Films that contain selenium compared by surface energy, minimum direct gap, mean nearest-neighbour distance and electron affinity

Calculations with PBE+D3 in SIESTA provide the surface energy, minimum direct gap, mean nearest-neighbour distance and electron affinity of the 6 films that contain selenium shown in the table below.

<table>
<tr><th>crystal</th><th>crystal structure</th><th>film</th><th>surface energy (J/m²)</th><th>minimum direct gap (eV)</th><th>mean nearest-neighbour distance (Å)</th><th>electron affinity (eV)</th></tr>
<tr><td>MgZnSe2(11-20)</td><td>R3m</td><td>6.2 Å</td><td>0.7</td><td>2.432</td><td>2.48</td><td>3.25</td></tr>
<tr><td>ZnCdTeSe(11-20)</td><td>R3m</td><td>4.3 Å</td><td>0.4</td><td>2.239</td><td>2.55</td><td>3.35</td></tr>
<tr><td>MgZn3CdSe5(11-20)</td><td>R3m</td><td>6.1 Å</td><td>0.6</td><td>2.224</td><td>2.48</td><td>3.49</td></tr>
<tr><td>Cd4SeS3(010)</td><td>Cm</td><td>6.4 Å</td><td>0.6</td><td>2.111</td><td>2.53</td><td>3.77</td></tr>
<tr><td>CdHgSeS(11-20)</td><td>R3m</td><td>4.2 Å</td><td>0.4</td><td>1.779</td><td>2.54</td><td>3.94</td></tr>
<tr><td>ZnSe(110)</td><td>zinc blende</td><td>15.9 Å</td><td>0.6</td><td>1.748</td><td>2.46</td><td>4.10</td></tr>
</table>

Ordered by minimum direct gap, the crystals fall in exactly the reverse sequence to that obtained by ordering them by electron affinity, without exception. At the extremes of the table are MgZnSe2(11-20), whose minimum direct gap of 2.432 eV is the largest minimum direct gap listed, and ZnSe(110), whose minimum direct gap of 1.748 eV is the smallest minimum direct gap.